# Results for crystals of space group P3m1 that contain fluorine: band gap and formation energy

Entries: 8 crystals of space group P3m1 that contain fluorine. Columns: band gap and formation energy, as calculated with PBEsol in ABINIT. The mean atomic mass is not a calculated result. It follows from the formula.

| crystal | band gap (eV) | mean atomic mass (u) | formation energy (eV/atom) |
|---|---|---|---|
| AlCuNF | 0.76 | 31 | -1.3118 |
| ScCuNF | 0.81 | 35 | -1.4514 |
| CsRbTiF6 | 5.08 | 42 | -3.3410 |
| CsRbZrF6 | 7.05 | 47 | -3.4673 |
| CsRbSnF6 | 5.46 | 50 | -2.7933 |
| InCuNF | 0.00 | 53 | -0.4640 |
| CsRbHfF6 | 7.32 | 57 | -3.5131 |
| CuBiNF | 0.46 | 76 | -0.2100 |

Crystals with a higher formation energy mostly have a smaller band gap. The comparison between CsRbSnF6 and CsRbTiF6 breaks the pattern. The formation energy is -2.7933 eV/atom for CsRbSnF6 and -3.3410 eV/atom for CsRbTiF6, but the band gap of CsRbSnF6, 5.46 eV, is larger than the 5.08 eV found for CsRbTiF6.